Here you will find calculated values of the band gap, density and Poisson's ratio for 7 crystals of space group I-4m2 that contain sulfur. The calculations were done with LDA in CP2K.

```
crystal     band gap (eV)  density (g/cm³)  Poisson's ratio
Mg3SeS2               2.7              2.5             0.34
Zn2CdSeS2             1.2              5.0             0.33
Zn5TeSe2S2            1.1              5.2             0.31
Cd3SeS2               0.6              5.2             0.37
Cd5Se2S3              0.6              5.3             0.37
Ga2CuPS2              0.4              4.5             0.29
Hg5Se2S3              0.0              8.0             0.39
```

The Poisson's ratio and the density tend to go together in this table: a higher Poisson's ratio usually comes with a higher density. Compare Mg3SeS2 with Zn5TeSe2S2. Although Mg3SeS2 has the higher Poisson's ratio (0.34, against 0.31 for Zn5TeSe2S2), its density of 2.5 g/cm³ is lower than the 5.2 g/cm³ of Zn5TeSe2S2. Of all crystals in the table, Hg5Se2S3 has the highest Poisson's ratio (0.39) and Ga2CuPS2 the lowest (0.29).

Band gaps calculated with LDA are usually smaller than measured ones.